We calculated the maximum atomic spin moments of 9 crystals that contain calcium with revPBE in SIESTA and list the results below. Structural relaxation preceded these calculations and used PBEsol. The mean atomic mass is not a calculated result but follows directly from the chemical formula.

| crystal | structure | max. spin moment of an atom (μB) | mean atomic mass (u) |
|---|---|---|---|
| Ca3MnReSe7 | I4mm | 3.82 | 76.18 |
| CaTiAsI | Pmm2 | 1.70 | 72.44 |
| CaTiAsBr | Pmm2 | 1.77 | 60.69 |
| CaTiAsCl | Pmm2 | 1.71 | 49.58 |
| Ca3MnReS7 | I4mm | 3.26 | 48.82 |
| SrCaRh3O8 | R3m | 0.16 | 43.42 |
| Ca3MnReO7 | I4mm | 3.00 | 39.45 |
| CaFeSO | P6_3mc | 3.36 | 36.00 |
| SrCaVO4 | I4mm | 0.77 | 34.66 |

No consistent trend links the maximum atomic spin moment to the mean atomic mass here. The mean atomic mass is 49.58 u for CaTiAsCl and 48.82 u for Ca3MnReS7, nearly equal, whereas the maximum atomic spin moment is clearly different at 1.71 μB and 3.26 μB respectively. The smallest maximum atomic spin moment, 0.16 μB, belongs to SrCaRh3O8, and the largest, 3.82 μB, to Ca3MnReSe7.